## Computed electron affinity and ionisation energy for films with (110) faces that contain germanium

For 8 films with (110) faces that contain germanium, the electron affinity and ionisation energy were calculated with PBEsol using Quantum ESPRESSO. The results are tabulated below.

```
crystal,crystal structure,film,electron affinity (eV),ionisation energy (eV)
NaTlGeF6(110),F-43m,11.7 Å,2.4,7.53
Li2GeO3(110),Cmc2_1,14.3 Å,2.6,6.03
ZrPtGe(110),half-Heusler,8.7 Å,4.0,3.98
Ti2Ni2SiGe(110),–,"8 Å, Si at the surface",4.0,4.09
TiNiGe(110),–,"8 Å, Ge at the surface",4.1,4.16
GePbSe2(110),–,"9 Å, Ge at the surface",4.6,5.20
GeS2(110),I-42d,5.9 Å,4.6,6.59
Si4GeC(110),P-1,13.8 Å,4.8,4.86
```

The ionisation energy was highest for NaTlGeF6(110), with 7.53 eV, and lowest for ZrPtGe(110), with 3.98 eV. Sorting by the electron affinity did not bring the ionisation energy into any clear order here.